Crystals that contain boron compared by volume per atom and density

For 11 crystals that contain boron, volume per atom and density were calculated with PBE, using VASP. The results are collected below. The mean atomic masses were not computed but derived from the formulas.

```
crystal,structure,mean atomic mass (u),volume per atom (Å³),density (g/cm³)
Mg2MnB6,C2/m,18.7,8.94,3.5
CrFeB8,C2/m,19.4,7.37,4.4
Al2B2P3N,P3m1,22.8,13.70,2.8
InBN2,P-6m2,38.4,11.93,5.3
FeCoB,Cm,41.9,8.86,7.8
In2B2AsN3,Cm,46.0,13.03,5.9
Ga3In4BN8,Pm,49.5,13.02,6.3
Sc3SnB,Pm-3m,52.9,20.19,4.3
Ga3B2Sb2P3,R3m,56.7,20.02,4.7
Al3BSb4,Cm,72.3,27.11,4.4
Hf6Sn2B,P-62m,146.6,20.12,12.1
```

- Volume per atom and mean atomic mass mostly change together, with larger volumes per atom going along with higher mean atomic masses.
- Compare Al2B2P3N and FeCoB. With 13.70 Å³, the volume per atom of Al2B2P3N is larger than the 8.86 Å³ of FeCoB, yet its mean atomic mass, 22.8 u, is lower than 41.9 u.
- Ga3B2Sb2P3 and Hf6Sn2B nearly match in volume per atom (20.02 Å³ and 20.12 Å³), whereas their mean atomic masses stand clearly apart at 56.7 u and 146.6 u.

Not every crystal here is known to exist outside calculations, and this kind of calculation does not show which ones can be made.